## Crystals of space group P3m1 that contain nitrogen and their density and lattice parameter a

The density and lattice parameter a of 10 crystals of space group P3m1 that contain nitrogen follow. They were calculated with SIESTA 5.4.2, using RPBE.

```
crystal    density (g/cm³)  a (Å)
GaIn2As2N              5.3   4.08
Al2GaAs2N              4.0   3.81
Al2GaP2N               3.0   3.72
MgSnN2                 4.7   3.51
Ga3AlN4                5.1   3.22
MgSiN2                 2.9   3.14
HfTiWN3               11.7   3.11
TiWN                  10.9   3.02
TiCrN                  5.6   2.94
B2PN                   3.1   2.91
```

The largest lattice parameter a belongs to GaIn2As2N, at 4.08 Å. The smallest lattice parameter a belongs to B2PN, at 2.91 Å. Sorting by lattice parameter a gives no clear order in the density.

Of the crystals listed, 4 contain gallium. Mean lattice parameter a: 3.71 Å. Mean for the remainder: 3.10 Å. Compare MgSiN2 and HfTiWN3. Lattice parameter a: 3.14 Å and 3.11 Å. Density: 2.9 g/cm³ and 11.7 g/cm³. Similar lattice parameter a, different density.